Here 9 crystals that contain oxygen are set side by side by their volume per atom and effective hole mass. Every value was computed with PBE using VASP 6.6.1.

| crystal | structure | volume per atom (Å³) | hole mass (mₑ) |
|---|---|---|---|
| SrTiO3 | P6_3/mmc | 12.67 | 1.493 |
| ZrHfTi2O8 | Imm2 | 11.78 | 2.331 |
| Rh2O3 | R-3c | 10.85 | 2.205 |
| ScGa2BiO6 | R3 | 11.84 | 2.362 |
| Sr2MnO4 | I4/mmm | 13.19 | 2.051 |
| Li3AuO2 | R-3c | 11.99 | 1.868 |
| Li16Nb2N8O | R-3 | 9.71 | 2.931 |
| NbSi2BiO8 | I-4m2 | 11.87 | 0.575 |
| Sr2HfGeO6 | Fm-3m | 12.65 | 1.179 |

The volume per atom spans a range from 9.71 Å³ for Li16Nb2N8O up to 13.19 Å³ for Sr2MnO4. As a rule, crystals with a larger volume per atom here have a smaller effective hole mass, though the pattern is not without exceptions. The comparison between Sr2MnO4 and NbSi2BiO8 breaks the pattern. The volume per atom is 13.19 Å³ for Sr2MnO4 and 11.87 Å³ for NbSi2BiO8, but the effective hole mass of Sr2MnO4, 2.051 mₑ, is larger than the 0.575 mₑ found for NbSi2BiO8. The same kind of departure appears for ScGa2BiO6 and Rh2O3. Here ScGa2BiO6 is the crystal with the larger volume per atom, at 11.84 Å³ rather than 10.85 Å³, but its effective hole mass, 2.362 mₑ, is larger than the 2.205 mₑ of Rh2O3. Averaged over the 3 crystals that contain strontium, the volume per atom comes to 12.84 Å³. The remaining crystals average 11.34 Å³. ZrHfTi2O8 and NbSi2BiO8 are almost identical in volume per atom, at 11.78 Å³ and 11.87 Å³, yet their effective hole mass differs clearly: 2.331 mₑ against 0.575 mₑ. Because PBE usually overestimates volumes slightly, the densities it gives are slightly lower than measured.